**Calculated minimum direct gap, ionisation energy and surface energy of films that contain barium**

So far, 11 films that contain barium have been calculated with HSE06 in the unnamed plane-wave code, and their minimum direct gap, ionisation energy and surface energy are listed in the table.

\begin{tabular}{lrrrrr}
\hline
crystal & crystal structure & film & minimum direct gap (eV) & ionisation energy (eV) & surface energy (J/m²) \\
\hline
Ba2Sn3O8(110) & C2/m & 17.1 Å & 3.696 & 5.87 & 0.800 \\
BaAgP(11-20) & P6\_3/mmc & 8.9 Å & 1.094 & 3.49 & 0.749 \\
Ba2MgAs2(100) & Cmc2\_1 & 4.5 Å & 1.501 & 2.79 & 0.558 \\
Ba2Cu2O3(100) & C2/m & 12.9 Å & 3.469 & 4.39 & 0.509 \\
Ba3MoO6(010) & C2/m & 6.0 Å & 3.568 & 5.07 & 0.502 \\
BaAgSeF(100) & P4/nmm & 4.3 Å & 2.088 & 4.76 & 0.499 \\
Ba4P2O(110) & Cmce & 6.5 Å & 1.277 & 2.76 & 0.448 \\
Ba3ZnN2O(110) & P4/mmm & 8.6 Å & 1.422 & 2.80 & 0.365 \\
BaMgF4(010) & Cmc2\_1 & 14.6 Å & 8.575 & 9.42 & 0.315 \\
Ba2HfSe4(100) & I4/mmm & 5.1 Å & 2.544 & 5.23 & 0.279 \\
BaNiF6(11-20) & R-3m & 11.0 Å & 3.866 & 10.45 & 0.221 \\
\hline
\end{tabular}

For minimum direct gap, the range runs from 1.094 eV for BaAgP(11-20) up to 8.575 eV for BaMgF4(010). Looking across the table, minimum direct gap and ionisation energy tend to rise together, although the trend is not strict. The trend does not hold for Ba2MgAs2(100) and BaAgP(11-20). Although Ba2MgAs2(100) has the larger minimum direct gap (1.501 eV against 1.094 eV), its ionisation energy is lower: 2.79 eV against 3.49 eV. The 3 crystals that contain fluorine have a mean minimum direct gap of 4.843 eV, and the others one of 2.321 eV.